Runs with PBE in SIESTA 5.4.2 give the mean nearest-neighbour distance and density of 18 crystals that contain sulfur shown below. The formula alone fixes the mean atomic mass, so no calculation enters that column.

```
crystal,mean nearest-neighbour distance (Å),mean atomic mass (u),density (g/cm³)
CdHg2Te2S (P3m1),2.7489,133.5,6.564
AgBiS2 (R-3m),2.8058,95.2,6.990
BaAg2S2 (P-3m1),2.7806,83.4,5.608
Cd4HgS5 (I-4m2),2.5763,81.1,5.098
Y2Se2S (P-6m2),2.7709,73.6,4.073
Mn4Te2SeS (R3m),2.5761,73.2,4.384
KLaHf2S6 (P4/mmm),2.6750,72.7,4.921
InAgS2 (Aem2),2.5015,71.7,4.596
ZrSeS (Imma),2.6232,67.4,4.421
Zr4Se3S5 (Cm),2.6058,63.5,4.262
NaIn5S8 (F-43m),2.6022,61.0,4.092
TiCdSb2S6 (R3),2.5153,59.6,4.232
Mg5TeSe3S (Imm2),2.6065,51.8,3.075
CaPdSO (Pmmm),2.3120,48.6,4.551
Nb4S5O5 (P-1),2.0677,43.7,3.068
ZrTiS3O (Amm2),2.2680,41.9,3.753
MnCr2S4 (spinel),2.3929,41.0,3.684
NaCuH2S2 (Pccm),1.7915,25.4,2.546
```

The highest density belongs to AgBiS2 (6.990 g/cm³), the lowest to NaCuH2S2 (2.546 g/cm³). Sorting by mean atomic mass roughly sorts by density too: the higher the mean atomic mass, the higher the density, on the whole. Compare Y2Se2S with CaPdSO: the mean atomic mass of Y2Se2S is higher at 73.6 u (against 48.6 u), but its density of 4.073 g/cm³ is lower than the 4.551 g/cm³ of CaPdSO. Y2Se2S is less dense than CaPdSO even with heavier atoms, because its atoms take up more room (30.0 Å³ against 17.7 Å³). Density divides mean atomic mass by volume per atom, and here the volume term wins. Splitting the table gives a mean density of 5.731 g/cm³ for the 3 crystals that contain silver and 4.182 g/cm³ for the rest.